**Computed density, band gap and maximum atomic spin moment of crystals of space group R-3**

This table holds calculated density, band gap and maximum atomic spin moment for 6 crystals of space group R-3. The calculations used PBEsol and were run in GPAW 26.7.0.

```
crystal   density (g/cm³)  band gap (eV)  max. spin moment of an atom (μB)
ZrMnO3               5.39           1.89                              4.28
MnGeO3               5.57           0.95                              4.28
NaY2FeO6             5.01           0.82                              2.37
Mn3WO6               6.34           0.29                              4.27
MnMo6Se8             7.25           0.00                              4.02
CuSnO3               6.79           0.00                              0.62
```

Where the density is higher, the band gap is mostly smaller. Against this trend, ZrMnO3 has a band gap of 1.89 eV, which is larger than the 0.82 eV of NaY2FeO6, although its density of 5.39 g/cm³ is higher than the 5.01 g/cm³ of NaY2FeO6.